Below are the volumes per atom of 6 crystals that contain vanadium. None of these numbers are measured. They come from PBE calculations done in VASP 6.6.1. Keep in mind that the average atomic mass is simply worked out from the formula and involves no calculation of the crystal.

\begin{tabular}{lrr}
\hline
crystal & mean atomic mass (u) & volume per atom (Å³) \\
\hline
VTl (P4/mmm) & 128 & 18.54 \\
HfV2N3 (P4mm) & 54 & 11.69 \\
VGe3 (Cu3Au type) & 67 & 16.84 \\
VHg (rock salt) & 126 & 21.75 \\
V3Al13 (R32) & 31 & 15.59 \\
Sr2V (antifluorite) & 75 & 43.40 \\
\hline
\end{tabular}

The volume per atom is largest for Sr2V, with 43.40 Å³, and smallest for HfV2N3, with 11.69 Å³. If you compare volumes per atom and mean atomic masses, the crystals with the larger volumes per atom mostly also have the higher mean atomic masses. Sr2V goes against this. Its volume per atom is larger than that of VTl (43.40 Å³ against 18.54 Å³), yet its mean atomic mass is lower (75 u against 128 u).